## Data set of Fermi velocity and volume per atom for crystals that contain gold

For 10 crystals that contain gold, the table reports the Fermi velocity and volume per atom. These are calculated values: VASP was used with rSCAN throughout.

```
crystal     structure  mean Fermi velocity (×10⁵ m/s)  volume per atom (Å³)
CoAu2Sn       Heusler                           5.116                  17.6
NiAu2Sn       Heusler                           6.491                  16.8
Ni2AuSn       Heusler                           7.099                  14.4
Au2PdSn       Heusler                           8.094                  18.0
Cu3Au      Cu3Au type                           9.177                  13.1
AuSn3      Cu3Au type                           9.504                  24.5
Al2Au    antifluorite                          11.271                  18.1
InAu           P4/mmm                          11.833                  20.7
Zn3Au      Cu3Au type                          12.990                  14.9
Ag2Au       CdI2 type                          13.747                  17.3
```

AuSn3 has the largest volume per atom in this set, 24.5 Å³, while Cu3Au has the smallest, 13.1 Å³. In this table, the Fermi velocity and the volume per atom show no clear relation to each other.